## Values of density of states near the Fermi level, c-axis Drude plasma energy and basal-plane product of resistivity and mean free path in crystals of space group P4/mmm

Below you will find 18 crystals of space group P4/mmm, each with its density of states near the Fermi level, c-axis Drude plasma energy and basal-plane product of resistivity and mean free path as calculated in the unnamed plane-wave code with r2SCAN.

\begin{tabular}{lrrr}
\hline
crystal & DOS within 0.2 eV of the Fermi level (states/eV per atom) & c-axis Drude plasma energy (eV) & basal-plane product of resistivity and mean free path (×10⁻¹⁶ Ω m²) \\
\hline
Nb3AlRu2 & 0.674 & 2.46 & 9.1 \\
Cu2RuMo & 0.711 & 2.56 & 5.5 \\
InMo3 & 0.597 & 3.13 & 14.2 \\
TiNbRu2 & 0.690 & 3.89 & 9.7 \\
Sc2ZnGa & 0.607 & 3.95 & 14.1 \\
Al2CuRh3 & 0.457 & 4.31 & 9.4 \\
TiNb2Ru3 & 0.917 & 4.98 & 8.2 \\
Al3Co2Ag & 0.472 & 4.98 & 15.5 \\
Ta2PtW & 0.733 & 5.03 & 10.1 \\
AlCuPt2 & 0.184 & 5.25 & 23.8 \\
NiCu2Pt & 1.077 & 5.32 & 6.2 \\
CoW & 0.508 & 5.55 & 7.2 \\
NbRuMo2 & 1.004 & 6.18 & 7.5 \\
NiCu3 & 0.514 & 6.51 & 6.6 \\
TaAl & 0.371 & 6.77 & 14.7 \\
NbV3 & 1.725 & 7.48 & 4.0 \\
NbIr & 0.768 & 7.79 & 5.8 \\
CdPt & 0.256 & 8.21 & 12.7 \\
\hline
\end{tabular}

The density of states near the Fermi level ranges from 0.184 states/eV per atom for AlCuPt2 up to 1.725 states/eV per atom for NbV3. As a rough guide, the crystals whose density of states near the Fermi level is higher are mostly the ones whose basal-plane product of resistivity and mean free path is smaller. The tendency does not hold for Ta2PtW and CoW. Although Ta2PtW has a higher density of states near the Fermi level (0.733 states/eV per atom against 0.508 states/eV per atom), its basal-plane product of resistivity and mean free path (10.1 ×10⁻¹⁶ Ω m²) is larger than that of CoW (7.2 ×10⁻¹⁶ Ω m²). The 6 crystals that contain niobium have a mean density of states near the Fermi level of 0.963 states/eV per atom, the others one of 0.541 states/eV per atom.